I ran PET-OMat-S calculations in UPET 0.3.1 for 17 crystals that contain oxygen, and the table collects their mean nearest-neighbour distance, lattice thermal conductivity at 300 K and density.

<table>
<tr><th>crystal</th><th>mean nearest-neighbour distance (Å)</th><th>lattice thermal conductivity at 300 K (W/(m K))</th><th>density (g/cm³)</th></tr>
<tr><td>BiO2 (C2/c)</td><td>2.150</td><td>3.01</td><td>8.95</td></tr>
<tr><td>HfSnO4 (I4_1md)</td><td>2.092</td><td>16.14</td><td>7.88</td></tr>
<tr><td>Ba2MgWO6 (Fm-3m)</td><td>2.172</td><td>6.22</td><td>6.90</td></tr>
<tr><td>SnO2 (rutile)</td><td>2.091</td><td>34.48</td><td>6.61</td></tr>
<tr><td>Cd2SnO4 (Imma)</td><td>2.146</td><td>7.32</td><td>6.59</td></tr>
<tr><td>GeSn3O8 (Pmmm)</td><td>2.024</td><td>16.17</td><td>6.45</td></tr>
<tr><td>GeSnO4 (I4_1md)</td><td>1.933</td><td>12.85</td><td>6.30</td></tr>
<tr><td>Zn2SnO4 (Imma)</td><td>2.048</td><td>9.24</td><td>6.12</td></tr>
<tr><td>AlInCdO4 (R3m)</td><td>2.017</td><td>9.12</td><td>5.94</td></tr>
<tr><td>ZrO2 (Pca2_1)</td><td>2.081</td><td>6.53</td><td>5.88</td></tr>
<tr><td>Mg3Cd2O5 (R-3m)</td><td>2.197</td><td>6.21</td><td>5.58</td></tr>
<tr><td>ZnAlInO4 (R3m)</td><td>1.967</td><td>16.77</td><td>5.54</td></tr>
<tr><td>TiO2 (I4_1/amd)</td><td>1.950</td><td>7.47</td><td>3.77</td></tr>
<tr><td>MgAl2O4 (spinel)</td><td>1.941</td><td>29.09</td><td>3.46</td></tr>
<tr><td>Mg2SiO4 (spinel)</td><td>1.797</td><td>26.94</td><td>3.45</td></tr>
<tr><td>CO2 (P4_12_12)</td><td>1.380</td><td>40.07</td><td>3.12</td></tr>
<tr><td>LiAlO2 (P4_12_12)</td><td>1.819</td><td>15.64</td><td>2.55</td></tr>
</table>

Sorting by mean nearest-neighbour distance puts the crystals roughly, but not exactly, in order of falling lattice thermal conductivity at 300 K. SnO2 does not fit the trend. Compared with GeSnO4, its mean nearest-neighbour distance is larger (2.091 Å against 1.933 Å), while its lattice thermal conductivity at 300 K is higher (34.48 W/(m K) against 12.85 W/(m K)).